Calculated mean nearest-neighbour distance, ionisation energy and band gap for films with (100) faces

Here we have 13 films with (100) faces, and for each one the mean nearest-neighbour distance, ionisation energy and band gap were calculated with PBE, using GPAW.

| crystal | crystal structure | film | mean nearest-neighbour distance (Å) | ionisation energy (eV) | band gap (eV) |
|---|---|---|---|---|---|
| RbAlF4(100) | P4/mbm | 7.8 Å | 1.9751 | 7.41 | 5.9 |
| CsLiBr2(100) | P4/nmm | 15.7 Å | 2.8231 | 5.95 | 4.2 |
| K5Br2Cl3(100) | C2/m | 13.3 Å | 3.0921 | 6.30 | 3.8 |
| Mg2Ti3O8(100) | C2/m | 9.7 Å | 1.8886 | 6.12 | 3.1 |
| SiO2(100) | P2_1 | 13.1 Å | 1.6028 | 6.54 | 1.6 |
| Pb2SeS(100) | Pmmn | 8.6 Å | 2.7754 | 4.69 | 1.3 |
| In2TeS(100) | Pmn2_1 | 8.5 Å | 2.5764 | 5.31 | 1.2 |
| LiBeP(100) | P4/nmm | 5.4 Å | 2.2762 | 4.50 | 0.8 |
| In2SeS2(100) | C2 | 19.8 Å | 2.5794 | 5.93 | 0.4 |
| NaZnSb(100) | P4/nmm | 4.5 Å | 2.7947 | 3.42 | 0.4 |
| Al2AsP(100) | P-4m2 | 6.0 Å | 2.4045 | 5.46 | 0.4 |
| Al2GaAs3(100) | I-4m2 | 6.1 Å | 2.4746 | 5.25 | 0.3 |
| Si2C(100) | Imm2 | 6.4 Å | 1.9225 | 5.18 | 0.3 |

With ionisation energies of 5.95 eV and 5.93 eV, CsLiBr2(100) and In2SeS2(100) are practically level, while their band gaps, 4.2 eV and 0.4 eV, differ clearly. The ionisation energy and the band gap go the same way on the whole, in that the higher the one, the larger the other, as a rule rather than without fail.

The tendency does not hold for every pair. In2SeS2(100) has the higher ionisation energy (5.93 eV against 4.69 eV for Pb2SeS(100)), yet its band gap of 0.4 eV is smaller than that of Pb2SeS(100), at 1.3 eV. We see the same kind of exception again with SiO2(100) and CsLiBr2(100). Here SiO2(100) has the higher ionisation energy, 6.54 eV against 5.95 eV for CsLiBr2(100), so you might expect its band gap to follow, but the band gap of SiO2(100) is smaller, at 1.6 eV compared with 4.2 eV.